**Point defects in crystals that contain ruthenium: distance to the site's neighbours and change in volume per atom**

The table below lists the distance to the site's neighbours and change in volume per atom of 11 point defects in crystals that contain ruthenium, calculated with PET-MAD-S 1.6 in UPET.

```
crystal     crystal structure                      defect  mean distance to neighbours (Å)  change in volume (%)
Ru2SiGe                P4/mmm  Al-doped, cell of 32 atoms                           2.6071                 -0.35
TiNbAl2Ru4               R-3m  Mo-doped, cell of 32 atoms                           2.6181                 -0.32
Ti2Al3Ru3               P-4m2  Pt-doped, cell of 32 atoms                           2.8035                  0.32
TaAlRu2                P4/mmm  Pt-doped, cell of 32 atoms                           2.8734                  0.41
AlRu                CsCl type  Mg-doped, cell of 64 atoms                           2.7085                  0.70
RuO2                 P4_2/mnm  Pd-doped, cell of 24 atoms                           2.0474                  0.72
Ti2TaNbRu4             P4/mmm                    12.5% Hf                           2.7573                  1.02
PdRuSi4                  R-3m  As-doped, cell of 24 atoms                           2.7113                  1.10
Al3Ru2                 I4/mmm  In-doped, cell of 45 atoms                           2.8270                  1.19
ThRu2Ge2               I4/mmm  Bi-doped, cell of 25 atoms                           2.6774                  2.65
VRuN                    I-4m2  Se-doped, cell of 30 atoms                           2.3986                  5.55
```

Comparing the columns for change in volume per atom and distance to the site's neighbours reveals no consistent trend. Of all crystals listed, Se-doped VRuN shows the largest change in volume per atom (5.55 %). At the other end of the range stands Al-doped Ru2SiGe, with -0.35 %.